Using GPAW 26.7.0 at the PBE+D3(BJ) level, we have calculated the mean nearest-neighbour distance, interlayer binding energy, layer spacing and minimum direct gap of 6 sheets that contain platinum, and the table below sets them side by side.

\begin{tabular}{lrrrrr}
\hline
crystal & form & mean nearest-neighbour distance (Å) & binding energy of the two layers (J/m²) & layer spacing (Å) & minimum direct gap (eV) \\
\hline
PtTe2 & turned 180°, Te over Te & 2.6854 & 0.273 & 6.71 & 0.58 \\
PtSe2 & turned 180°, Se over a deeper Se & 2.5176 & 0.516 & 5.30 & 1.06 \\
PtSeS & parallel, Se over Pt & 2.4440 & 0.436 & 5.47 & 1.13 \\
PtO2 & turned 180°, O over a deeper O & 2.0423 & 0.424 & 4.29 & 2.04 \\
PtTeSe & turned 180°, Te over Se & 2.5945 & 0.289 & 6.43 & 0.64 \\
PtS2 & turned 180°, S over S & 2.3919 & 0.261 & 6.02 & 1.48 \\
\hline
\end{tabular}

The interlayer binding energy is highest for PtSe2, where it reaches 0.516 J/m², and lowest for PtS2, where it comes to 0.261 J/m². The table suggests that the layer spacing generally runs against the interlayer binding energy: crystals whose interlayer binding energy is higher mostly have a layer spacing that is smaller.

The tendency does not hold for PtTe2 and PtS2. With a higher interlayer binding energy (0.273 J/m² against 0.261 J/m²), PtTe2 still has a larger layer spacing (6.71 Å against 6.02 Å). If we separate out the 3 crystals that contain selenium, their mean interlayer binding energy comes to 0.414 J/m², compared with 0.319 J/m² for the others.